## Crystals that contain silicon: maximum atomic spin moments

The table below lists maximum atomic spin moments for 14 crystals that contain silicon, calculated with WC in GPAW. The crystal structures had been relaxed with PBEsol before these calculations. The mean atomic mass is not a calculated result. It follows directly from the formula. It should be kept in mind that calculations like these do not show which of the crystals can be made. Some have so far been described only on paper.

```
crystal              mean atomic mass (u)  max. spin moment of an atom (μB)
Mn2SiTeO7 (Cm)                       34.3                             3.598
Mg3CoSi2O8 (Pmc2_1)                  22.6                             2.537
Fe2SiGe (P-6m2)                      53.1                             1.181
Co7IrSi4 (Pmm2)                      59.8                             0.194
Mg3FeSi2O8 (Pmc2_1)                  22.4                             3.465
Co2Ni2SiGe (P3m1)                    56.0                             0.000
Fe2SiO4 (spinel)                     29.1                             3.505
Co7PtSi4 (Pmm2)                      60.0                             0.286
Fe2Si (I4/mmm)                       46.6                             1.127
Co4SiGe (Pmc2_1)                     56.1                             0.385
CoNiSi2 (Pmm2)                       43.4                             0.293
Co5NiSi3Ge3 (Imm2)                   54.6                             0.533
MnSi (P2_13)                         41.5                             0.942
Cu2SiO4 (spinel)                     31.3                             0.623
```

The largest maximum atomic spin moment in the table belongs to Mn2SiTeO7 (3.598 μB), the smallest to Co2Ni2SiGe (0.000 μB). Crystals with a larger maximum atomic spin moment tend to have a lower mean atomic mass, though not in every case. Mn2SiTeO7 and Mg3CoSi2O8 go against this tendency. Mn2SiTeO7 has the larger maximum atomic spin moment (3.598 μB against 2.537 μB), yet its mean atomic mass is higher (34.3 u against 22.6 u).